The table lists the maximum atomic spin moment and gap between filled and empty levels of 10 point defects in crystals that contain tellurium. All values were calculated with HSE06 in VASP 6.6.1. These calculations use structures that were relaxed with PBE.

```
crystal,crystal structure,defect,max. spin moment of an atom (μB),gap between filled and empty levels (eV)
Al2TeSe,–,"I-doped, sheet, cell of 36 atoms",0.01,0.1
BaTe,rock salt,"Te vacancy, cell of 31 atoms",0.04,0.0
ZnHgTeSe,R3m,"Ga-doped, cell of 28 atoms",0.09,0.1
Sb4Te3Se3,–,"8.33% Bi, sheet",0.11,0.2
BiTeI,–,"14.3% Si, sheet",0.21,0.9
MoTe2,–,"12.5% As, sheet",0.26,0.4
Al2CdTe4,I-4,"Al vacancy (site 1 of 2), cell of 34 atoms",0.27,1.1
MgTe,wurtzite,"Bi-doped, −0.5% biaxial strain in the (0001) plane, cell of 36 atoms",0.33,0.6
ScSb3Te4Se2,–,"Ti-doped, sheet, cell of 20 atoms",0.91,1.2
CrGeTe3,–,"16.7% V, sheet",3.43,1.1
```

The maximum atomic spin moment is largest for CrGeTe3 with 16.7% V (3.43 μB). It is smallest for I-doped Al2TeSe (0.01 μB). The maximum atomic spin moment and the gap between filled and empty levels tend to go together. A larger maximum atomic spin moment mostly comes with a larger gap between filled and empty levels. Compare the Te vacancy in BaTe with I-doped Al2TeSe. The maximum atomic spin moment of the Te vacancy in BaTe is larger, 0.04 μB against 0.01 μB. But the gap between filled and empty levels of the Te vacancy in BaTe is smaller, 0.0 eV against 0.1 eV.